**Maximum atomic spin moment and density of states near the Fermi level of point defects in crystals that contain oxygen**

The table below lists the maximum atomic spin moment and density of states near the Fermi level of 6 point defects in crystals that contain oxygen, calculated with LDA in CP2K. Structural relaxation was done separately, with r2SCAN, prior to the calculations reported here.

| crystal | crystal structure | defect | max. spin moment of an atom (μB) | DOS within 0.4 eV of the Fermi level (states/eV per atom) |
|---|---|---|---|---|
| CaNi3O4 | Pm-3n | Ni vacancy, cell of 31 atoms | 0.000 | 0.62 |
| ScMnAsO | P4/nmm | Mn vacancy, cell of 31 atoms | 3.437 | 0.58 |
| VO2 | rutile | 25% Se | 1.309 | 0.58 |
| Cu4O3 | I4_1/amd | Cl-doped, cell of 28 atoms | 0.000 | 0.53 |
| CrO2 | P4_2/mnm | Al-doped, cell of 24 atoms | 2.145 | 0.39 |
| VPbO3 | P4mm | 4.17% N | 1.052 | 0.39 |

The density of states near the Fermi level and the maximum atomic spin moment show no clear relation in this table.